Computed minimum optical phonon frequency and density of selected crystals that contain oxygen

The table below gives the minimum optical phonon frequency and density of 9 crystals that contain oxygen, all calculated with rSCAN in VASP.

```
crystal                    min. optical phonon at Γ (cm⁻¹)  density (g/cm³)
CaSnO3 (cubic perovskite)                          -134.66             5.30
GeSnO3 (cubic perovskite)                          -248.88             6.16
GeO2 (P4_2/mnm)                                     160.78             6.17
SrSnO3 (cubic perovskite)                            82.54             6.31
ScTaO4 (Cmmm)                                        35.90             6.75
WO3 (ReO3 type)                                    -270.26             7.00
BaSnO3 (cubic perovskite)                           136.28             7.12
AlGaAg2O4 (C2/m)                                    -40.46             7.19
SrHfO3 (cubic perovskite)                            40.56             7.57
```

The minimum optical phonon frequency ranges from -270.26 cm⁻¹ for WO3 to 160.78 cm⁻¹ for GeO2. No consistent connection between the density and the minimum optical phonon frequency can be seen among these crystals. Close agreement in density between GeSnO3 and GeO2 (6.16 g/cm³ against 6.17 g/cm³) is not matched in minimum optical phonon frequency, where the values are -248.88 cm⁻¹ and 160.78 cm⁻¹. In the series CaSnO3 -134.66 cm⁻¹, SrSnO3 82.54 cm⁻¹, BaSnO3 136.28 cm⁻¹, only one element changes, moving down a group, and the minimum optical phonon frequency rises at each step. Where the table gives a phonon frequency with a minus sign, the frequency is imaginary, and the structure cannot be regarded as stable in this form.